**Table of calculated maximum zone-centre phonon frequency without LO shift and formation energy: crystals that contain sodium**

This memo collects calculated maximum zone-centre phonon frequency without LO shift and formation energy for 19 crystals that contain sodium. The calculations were run with SevenNet-0 in SevenNet.

```
crystal           structure  max. phonon at Γ, no LO shift (cm⁻¹)  formation energy (eV/atom)
Na2TaNbO6              Amm2                                867.46                      -2.430
NaLiNb2O6               R32                                860.87                      -2.445
NaLaHf2O6              Amm2                                761.38                      -3.292
NaLaSn2O6             I-42m                                727.84                      -2.120
NaCu3O2                R-3m                                631.71                      -0.680
NaSc2CuO4              C2/m                                586.04                      -2.562
NaLaRu2O6             I-42m                                552.35                      -1.712
Na2ZnSnO4              C2/m                                525.27                      -1.664
NaIF2                  R-3m                                401.24                      -1.701
NaSbSeO                 R3m                                266.42                      -0.832
NaAgO          half-Heusler                                235.17                      -0.551
Na3P               P6_3/mmc                                230.37                      -0.316
NaGdSeS                 R3m                                228.40                      -1.783
KNaO           half-Heusler                                221.39                      -1.073
NaAg4P2                R-3m                                192.68                      -0.020
NaPd4Sb2               R-3m                                171.11                      -0.460
Ba2Na4SrCaBi4          C2/m                                156.78                      -0.716
NaCa                 P4/mmm                                122.96                       0.092
Ba3Na2Sr3               R3m                                 96.63                       0.012
```

The formation energy ranges from -3.292 eV/atom for NaLaHf2O6 to 0.092 eV/atom for NaCa. In most cases, a higher formation energy goes together with a lower maximum zone-centre phonon frequency without LO shift. Comparing NaCu3O2 with NaGdSeS shows an exception. The formation energy of NaCu3O2 is higher (-0.680 eV/atom against -1.783 eV/atom), while its maximum zone-centre phonon frequency without LO shift is higher (631.71 cm⁻¹ against 228.40 cm⁻¹). The same departure from the tendency is seen for Na3P relative to Ba2Na4SrCaBi4. Na3P has a higher formation energy, -0.316 eV/atom as opposed to -0.716 eV/atom. Its maximum zone-centre phonon frequency without LO shift is nevertheless higher, at 230.37 cm⁻¹ compared with 156.78 cm⁻¹ for Ba2Na4SrCaBi4. Of the crystals in the table, 3 contain lanthanum. Their mean formation energy is -2.375 eV/atom, while the remaining crystals average -1.071 eV/atom.